**Calculated minimum direct gaps of crystals that contain tin**

Calculations with PBE+rVV10L in VASP 6.6.1 provide the minimum direct gaps of the 12 crystals that contain tin gathered in the table below. The crystal structures used here had been relaxed beforehand with PBE. The mean atomic mass in the table is not a result of the calculations but follows directly from the chemical formula.

```json
[
  {"crystal": "Hg4GeSnSe8 (C2)", "minimum direct gap (eV)": 0.279, "mean atomic mass (u)": 116},
  {"crystal": "Ge3Sn2Te5 (Cm)", "minimum direct gap (eV)": 0.506, "mean atomic mass (u)": 109},
  {"crystal": "HfSnS4 (Imma)", "minimum direct gap (eV)": 0.326, "mean atomic mass (u)": 71},
  {"crystal": "TiSnPb2O6 (P4/mmm)", "minimum direct gap (eV)": 1.825, "mean atomic mass (u)": 68},
  {"crystal": "TiSnPb2O6 (P4mm)", "minimum direct gap (eV)": 2.074, "mean atomic mass (u)": 68},
  {"crystal": "HfSnO4 (P2/c)", "minimum direct gap (eV)": 3.178, "mean atomic mass (u)": 60},
  {"crystal": "SrSnO3 (I4/mcm)", "minimum direct gap (eV)": 1.596, "mean atomic mass (u)": 51},
  {"crystal": "SrSnO3 (cubic perovskite)", "minimum direct gap (eV)": 1.867, "mean atomic mass (u)": 51},
  {"crystal": "SrSnO3 (P4/mbm)", "minimum direct gap (eV)": 1.981, "mean atomic mass (u)": 51},
  {"crystal": "SrCaSn2O6 (Pmm2)", "minimum direct gap (eV)": 1.859, "mean atomic mass (u)": 46},
  {"crystal": "MgSnO3 (R-3)", "minimum direct gap (eV)": 2.784, "mean atomic mass (u)": 38},
  {"crystal": "Si3SnO8 (Fmm2)", "minimum direct gap (eV)": 3.292, "mean atomic mass (u)": 28}
]
```

Of the crystals listed, Si3SnO8 has the largest minimum direct gap, 3.292 eV, and Hg4GeSnSe8 the smallest, at 0.279 eV. The minimum direct gap and the mean atomic mass tend to run in opposite directions: where the minimum direct gap is larger, the mean atomic mass is mostly lower. The tendency does not hold everywhere. Compared with SrCaSn2O6, HfSnO4 has the larger minimum direct gap (3.178 eV against 1.859 eV) but a mean atomic mass that is higher, 60 u against 46 u. A mean minimum direct gap of 2.273 eV is found for the 9 crystals that contain oxygen, and of 0.370 eV for the rest.